In the following table you will find 10 crystals of space group P4/nmm together with their Poisson's ratio, bulk modulus and shear modulus. All of these numbers were calculated with r2SCAN in the unnamed code.

| crystal | Poisson's ratio | bulk modulus (GPa) | shear modulus (GPa) |
|---|---|---|---|
| NaMgP | 0.2456 | 40.7 | 24.96 |
| NaMgSb | 0.2479 | 29.5 | 17.86 |
| HfTaC2 | 0.1943 | 290.4 | 223.01 |
| NaMgBi | 0.2522 | 26.4 | 15.66 |
| WSiGe | 0.1651 | 207.9 | 179.34 |
| TaNbC2 | 0.2264 | 325.8 | 217.98 |
| ThSbTe | 0.2886 | 72.9 | 35.86 |
| LaMgBN | 0.2501 | 95.8 | 57.44 |
| NbMo | 0.3376 | 220.8 | 80.44 |
| NaMgAs | 0.2426 | 36.5 | 22.71 |

Crystals with a higher bulk modulus mostly have a higher shear modulus as well. TaNbC2 and HfTaC2 go against this: with 325.8 GPa against 290.4 GPa, TaNbC2 has the higher bulk modulus, while its shear modulus (217.98 GPa) is lower than that of HfTaC2 (223.01 GPa).

The mean bulk modulus is 45.8 GPa for the 5 crystals that contain magnesium and 223.6 GPa for all other crystals here. Of all the crystals here, TaNbC2 has the highest bulk modulus (325.8 GPa), while NaMgBi has the lowest (26.4 GPa). The series NaMgP 40.7 GPa, NaMgAs 36.5 GPa, NaMgSb 29.5 GPa, NaMgBi 26.4 GPa differs in a single element, taken from successive rows of one group, and the bulk modulus shrinks from each member to the next.